**Volume per atom, minimum direct gap and effective hole mass of crystals that contain molybdenum**

For 7 crystals that contain molybdenum, the volume per atom, minimum direct gap and effective hole mass given below were obtained from PBE+D3(BJ) calculations carried out in VASP.

| crystal | volume per atom (Å³) | minimum direct gap (eV) | hole mass (mₑ) |
|---|---|---|---|
| MoSeS (R3m) | 18.305 | 1.7 | 0.8 |
| MoSeS (P6_3mc) | 18.413 | 1.6 | 0.8 |
| W2MoTeS5 (Cm) | 18.637 | 1.5 | 0.8 |
| Mo3Se5S (Cm) | 19.284 | 1.4 | 0.9 |
| MoSeS (Pm) | 18.437 | 1.3 | 0.9 |
| WMoTeSe3 (P2/m) | 20.941 | 1.0 | 1.1 |
| W2Mo2Te3S5 (Cm) | 20.804 | 1.2 | 1.2 |

Among these crystals, WMoTeSe3 has the largest volume per atom (20.941 Å³) and MoSeS (R3m) the smallest volume per atom (18.305 Å³). A larger volume per atom is, for most entries, accompanied by a smaller minimum direct gap. Compared with MoSeS (Pm), W2MoTeS5 combines a larger volume per atom (18.637 Å³ versus 18.437 Å³) with a larger minimum direct gap (1.5 eV versus 1.3 eV), contrary to the tendency stated above. Separating the 3 crystals that contain tellurium from the others gives mean volumes per atom of 20.127 Å³ and 18.610 Å³, respectively.